Crystals that contain iron: calculated net spin moment per atom and Fermi velocity

The following table summarises net spin moment per atom and Fermi velocity for 15 crystals that contain iron. The values were computed in VASP at the PBEsol level.

```
crystal   structure  net moment per atom (μB)  mean Fermi velocity (×10⁵ m/s)
Fe2PtPb       F-43m                     1.363                           4.177
Fe2AsCl         R3m                     0.982                           1.296
FePd2Pt        Pmmm                     0.991                           3.184
MnGa2Fe      P4/mmm                     1.047                           2.747
FeNiPdPt       P2/m                     1.078                           3.017
FeCoPt         P3m1                     1.535                           2.725
FeCo2Ni        C2/m                     1.643                           2.595
Fe2PtSn       F-43m                     1.326                           4.037
MnAlFeAu      F-43m                     1.225                           4.772
MnFe      CsCl type                     1.520                           3.124
FeCoNiPt       P2/m                     1.362                           3.280
MnFe           Cmme                     1.421                           2.418
FeCoPd2        Pmmm                     1.381                           2.753
FeCoPt2     Heusler                     1.402                           2.471
FePdO2         R-3m                     0.259                           1.682
```

For FeCo2Ni, a net spin moment per atom of 1.643 μB is obtained, the largest in the table. The smallest, 0.259 μB, is obtained for FePdO2. No clear relation between the net spin moment per atom and the Fermi velocity is found in this table.